We calculated the maximum shift of a host atom and gap between filled and empty levels of 15 point defects in crystals that contain magnesium. The method was PBEsol, and the program was VASP. The results are in the table.

```
crystal       crystal structure                                                                     defect  max. shift of a host atom (Å)  gap between filled and empty levels (eV)
MgCN2                      R-3m                                           O interstitial, cell of 33 atoms                           1.25                                       2.9
MgCd3Te2Se2                  Pm                                Se vacancy (next to 4 Cd), cell of 31 atoms                           0.87                                       1.1
MgTe                       Imm2  O interstitial, +0.5% biaxial strain in the (110) plane, cell of 33 atoms                           0.82                                       0.0
Mg3Zn5Se4S4                  Pm                                           O interstitial, cell of 33 atoms                           0.64                                       1.6
MgIn4CdO8                 F-43m                        O vacancy (next to 3 In and 1 Mg), cell of 27 atoms                           0.41                                       0.5
MgAlInO4                   Imma                                               Mg vacancy, cell of 27 atoms                           0.23                                       0.0
MgSO4                      Cmcm                                  O vacancy (3-fold site), cell of 35 atoms                           0.21                                       4.8
MgIr2O4                  spinel                                               Mg vacancy, cell of 27 atoms                           0.20                                       0.0
Mg2Ga3InO8                 R-3m                                               Mg vacancy, cell of 27 atoms                           0.19                                       0.0
Mg2FeH6                   Fm-3m                                               Mg vacancy, cell of 35 atoms                           0.09                                       0.0
Mg3Zn3Cd2Se8               Cmm2                          Mg-on-Cd antisite (site 1 of 2), cell of 32 atoms                           0.07                                       1.5
MgZnO2                     P3m1                                 O vacancy (next to 4 Mg), cell of 31 atoms                           0.04                                       0.4
Mg3Zn2O5                   C2/m                                        Mg-on-Zn antisite, cell of 30 atoms                           0.03                                       2.7
MgZn4CdO6                  P2/m                          Mg-on-Zn antisite (site 2 of 2), cell of 24 atoms                           0.03                                       0.9
MgZnGe2O6                    R3                                        Mg-on-Zn antisite, cell of 40 atoms                           0.02                                       3.2
```

Knowing the maximum shift of a host atom did not help to predict the gap between filled and empty levels here. The two were not clearly related. The mean maximum shift of a host atom was 0.15 Å for the 9 crystals that contain oxygen. It was 0.62 Å for all other crystals. The maximum shift of a host atom ranged from 0.02 Å for the Mg-on-Zn antisite in MgZnGe2O6 to 1.25 Å for the O interstitial in MgCN2.